Point defects in crystals that contain vanadium compared by gap between filled and empty levels, change in volume per atom, maximum atomic spin moment and distance to the site's neighbours

Below you'll find gap between filled and empty levels, change in volume per atom, maximum atomic spin moment and distance to the site's neighbours for 16 point defects in crystals that contain vanadium. These are calculated values (r2SCAN, run in the unnamed code).

| crystal | crystal structure | defect | gap between filled and empty levels (eV) | change in volume (%) | max. spin moment of an atom (μB) | mean distance to neighbours (Å) |
|---|---|---|---|---|---|---|
| Ba3V2O8 | R-3m | 12.5% P | 0.43 | 15.5 | 0.43 | 2.255 |
| YVO4 | I4_1/a | P-doped, cell of 24 atoms | 0.78 | 5.8 | 0.37 | 2.168 |
| Mg2VO3 | Immm | S-doped, cell of 36 atoms | 2.03 | 4.5 | 2.30 | 2.305 |
| LuVO4 | I4_1/amd | 4.17% P | 0.70 | 3.2 | 0.36 | 2.111 |
| MgVO2 | C2/m | Y-doped, cell of 32 atoms | 0.00 | 3.2 | 2.31 | 2.260 |
| Ta3VO10 | Amm2 | Hf-doped, cell of 42 atoms | 0.53 | 2.3 | 0.23 | 2.010 |
| Na3VO4 | I-42m | Ti-doped, cell of 32 atoms | 0.19 | 1.4 | 0.22 | 1.815 |
| LaVO4 | P2_1/c | Ti-doped, cell of 24 atoms | 0.91 | 1.3 | 0.62 | 1.826 |
| Ta2VO6 | P4_2/mnm | Sb-doped, cell of 36 atoms | 0.00 | 1.0 | 2.01 | 2.207 |
| V2O5 | C2/c | 5% N | 0.83 | 0.9 | 0.71 | 1.855 |
| MgV2O6 | Amm2 | P-doped, cell of 36 atoms | 0.40 | 0.7 | 0.34 | 2.146 |
| TaNbV2O10 | Pm | 10% N | 0.00 | 0.4 | 0.61 | 1.690 |
| CaVO2 | C2/m | Ti-doped, cell of 32 atoms | 0.45 | 0.2 | 2.29 | 2.194 |
| MgVO3 | Cmcm | N-doped, cell of 40 atoms | 0.86 | 0.0 | 0.79 | 1.587 |
| Sr3V2O8 | R-3m | Na-doped, cell of 26 atoms | 0.00 | -0.6 | 0.16 | 2.732 |
| LiVMnO4 | Cmcm | 12.5% N | 0.00 | -3.1 | 3.65 | 1.770 |

Comparing the maximum atomic spin moment with the change in volume per atom across the table, there is no clear pattern. The largest maximum atomic spin moment here belongs to LiVMnO4 with 12.5% N, at 3.65 μB. The smallest maximum atomic spin moment belongs to Na-doped Sr3V2O8, at 0.16 μB.